**Point defects in crystals that contain tellurium compared by maximum gap near the Fermi level and substitution energy**

This table holds 8 point defects in crystals that contain tellurium. Each row gives the maximum gap near the Fermi level and substitution energy, calculated with r2SCAN+rVV10 in VASP.

```
crystal,crystal structure,defect,max. gap near the Fermi level (eV),substitution energy (eV)
MoTe2,P6_3/mmc,"Hf-doped, cell of 24 atoms",0.3,-0.69
ScInTe3,Cmc2_1,"Y-doped, cell of 30 atoms",0.8,-0.55
Ge2Sb4Te7Se,Cm,"Bi-doped, cell of 28 atoms",0.3,-0.28
WTe2,P6_3/mmc,"Cl-doped, cell of 24 atoms",0.3,-0.12
PbSb2Te4,R-3m,"Br-doped, cell of 28 atoms",0.5,-0.06
SnSb2Te4,R-3m,"Ga-doped, cell of 28 atoms",0.3,0.25
GeSnBi4Te8,C2/m,"P-doped, cell of 28 atoms",0.7,1.23
WMo2Te4Se2,P-6m2,"Sb-doped, cell of 36 atoms",0.3,2.96
```

We find no clear link between the maximum gap near the Fermi level and the substitution energy in these crystals. The substitution energy of Sb-doped WMo2Te4Se2 is 2.96 eV. This is the highest value here. The lowest value belongs to Hf-doped MoTe2, at -0.69 eV.